# Table of longitudinal speed of sound, density, lattice parameter a and Poisson's ratio for crystals of space group P-43m

Here we collect 13 crystals of space group P-43m and list their longitudinal speed of sound, density, lattice parameter a and Poisson's ratio. All values were calculated with PET-OMat-S+D3(BJ), using UPET 0.3.1.

| crystal | longitudinal speed of sound (km/s) | density (g/cm³) | a (Å) | Poisson's ratio |
|---|---|---|---|---|
| Hg4TeSe3 | 2.80 | 7.8 | 6.277 | 0.358 |
| Cd4Te3Se | 3.21 | 5.7 | 6.425 | 0.372 |
| In4Sb3P | 3.67 | 5.5 | 6.386 | 0.311 |
| Zn4Te3Se | 3.75 | 5.6 | 5.984 | 0.316 |
| Ga3InSb4 | 3.80 | 5.6 | 6.235 | 0.275 |
| Mg3HgSe4 | 3.84 | 4.6 | 5.979 | 0.375 |
| Zn4TeSe3 | 4.14 | 5.4 | 5.771 | 0.306 |
| In4SbP3 | 4.26 | 5.0 | 6.058 | 0.293 |
| Al4As3P | 6.18 | 3.4 | 5.613 | 0.272 |
| SiSn3C4 | 6.75 | 6.2 | 4.865 | 0.224 |
| Al4AsP3 | 7.25 | 2.7 | 5.504 | 0.273 |
| Al3InN4 | 8.34 | 4.5 | 4.527 | 0.269 |
| Si3SnC4 | 9.29 | 4.5 | 4.519 | 0.183 |

Here lattice parameter a and longitudinal speed of sound tend to go in opposite directions: where the lattice parameter a is larger, the longitudinal speed of sound is mostly lower. The tendency does not hold everywhere. Take In4SbP3 and Mg3HgSe4: In4SbP3 has the larger lattice parameter a, 6.058 Å against 5.979 Å, but its longitudinal speed of sound of 4.26 km/s is higher than the 3.84 km/s of Mg3HgSe4. Among the crystals that contain aluminium, of which there are 3, the longitudinal speed of sound averages 7.26 km/s. The rest of the table averages 4.55 km/s. Of all the crystals listed, Si3SnC4 has the highest longitudinal speed of sound (9.29 km/s) and Hg4TeSe3 the lowest (2.80 km/s).